This table gives 9 crystals that contain silver with their elastic constant C44, elastic constant C33, transverse speed of sound and Poisson's ratio, calculated in the unnamed code with PBEsol.

| crystal | structure | C44 (GPa) | C33 (GPa) | transverse speed of sound (km/s) | Poisson's ratio |
|---|---|---|---|---|---|
| TaCo2Ag | P4/mmm | 151.27 | 316.82 | 2.904 | 0.30 |
| NiAgIr2 | P4/mmm | 121.02 | 305.55 | 2.402 | 0.34 |
| NiCu2Ag | P4mm | 94.54 | 172.81 | 2.167 | 0.37 |
| LaAg3B2 | P6/mmm | 76.86 | 173.06 | 2.542 | 0.31 |
| AgRhRu2 | P3m1 | 65.97 | 390.31 | 2.945 | 0.31 |
| YAg2B2C | I4/mmm | 34.92 | 268.00 | 2.768 | 0.34 |
| LiAl2AgS4 | I-4 | 30.78 | 74.44 | 2.678 | 0.33 |
| Mg3ZnAg2 | P6_3/mmc | 27.52 | 109.23 | 2.149 | 0.30 |
| LiAg2 | CdI2 type | 17.63 | 114.11 | 1.850 | 0.34 |

A higher transverse speed of sound generally goes with a higher elastic constant C33 here, though not in every case. Compare LiAl2AgS4 and NiCu2Ag. LiAl2AgS4 has a higher transverse speed of sound (2.678 km/s vs 2.167 km/s), but its elastic constant C33 is lower: 74.44 GPa vs 172.81 GPa. Transverse speed of sound spans from 1.850 km/s for LiAg2 to 2.945 km/s for AgRhRu2.